This table collects the calculated shear modulus, bulk modulus and mean nearest-neighbour distance of 13 crystals that contain bismuth. All values come from SevenNet-l3i5 calculations carried out in SevenNet 0.13.0.

```
crystal                    shear modulus (GPa)  bulk modulus (GPa)  mean nearest-neighbour distance (Å)
B4BiP3 (Amm2)                            98.31              132.97                                2.028
Mg2Bi3SbO12 (Cmm2)                       58.50              121.01                                2.070
LiBiO3 (R-3c)                            54.08               95.88                                1.974
TiBiO3 (cubic perovskite)                52.92              165.27                                2.138
LiBiO3 (R32)                             43.83               89.36                                2.050
Ni6Bi5Sb (R32)                           34.70               91.16                                2.642
Ge3Bi2Te3Se3 (C2/m)                      19.37               42.65                                2.895
LiBiO2 (R-3m)                            17.58               74.83                                2.390
ThBiSe (P4/nmm)                          17.32               73.24                                3.039
Ge2BiSbTe5 (P1)                          11.72               22.56                                2.850
AlGaBi2 (P3m1)                           11.23               38.61                                2.785
Bi5SbAs6 (Cm)                             9.13               26.01                                2.719
InBiF4 (Cmmm)                             6.47               13.18                                2.332
```

Crystals with a higher bulk modulus tend to have a higher shear modulus as well. The tendency does not hold for TiBiO3 and Mg2Bi3SbO12. Here the crystal with the higher bulk modulus, TiBiO3 (165.27 GPa against 121.01 GPa), has the lower shear modulus (52.92 GPa against 58.50 GPa). The highest shear modulus in the table belongs to B4BiP3, at 98.31 GPa, and the lowest to InBiF4, at 6.47 GPa.